### Gap between filled and empty levels, maximum shift of a host atom and outward shift of the neighbours for a set of point defects in crystals that contain phosphorus

Below are the gap between filled and empty levels, maximum shift of a host atom and outward shift of the neighbours of 6 point defects in crystals that contain phosphorus. All values come from calculations with PBE+D3(BJ) in GPAW.

| crystal | crystal structure | defect | gap between filled and empty levels (eV) | max. shift of a host atom (Å) | mean outward shift of neighbours (Å) |
|---|---|---|---|---|---|
| GaP | zinc blende | P vacancy, cell of 31 atoms | 0.000 | 0.2 | -0.23 |
| Ga3As2P | P3m1 | P vacancy, cell of 23 atoms | 0.000 | 0.7 | -0.20 |
| WMoP2Cl2 | P3m1 | Mo-on-W antisite, +2.25% biaxial strain in the (0001) plane, cell of 24 atoms | 0.366 | 0.0 | 0.00 |
| GaAlP2 | R3m | Ga-on-Al antisite, cell of 28 atoms | 1.611 | 0.0 | 0.02 |
| Pd3P2S8 | P-3m1 | S-on-Pd antisite, cell of 26 atoms | 1.386 | 0.1 | 0.05 |
| ZnPS3 | C2/m | Zn-on-P antisite, cell of 30 atoms | 0.000 | 0.5 | 0.28 |

On the whole, the gap between filled and empty levels and the maximum shift of a host atom move in opposite directions: where the gap between filled and empty levels is larger, the maximum shift of a host atom is mostly smaller. The trend does not hold for the S-on-Pd antisite in Pd3P2S8 and the Mo-on-W antisite in WMoP2Cl2. Although the S-on-Pd antisite in Pd3P2S8 has the larger gap between filled and empty levels, 1.386 eV compared with 0.366 eV, its maximum shift of a host atom of 0.1 Å is larger than that of the Mo-on-W antisite in WMoP2Cl2, 0.0 Å.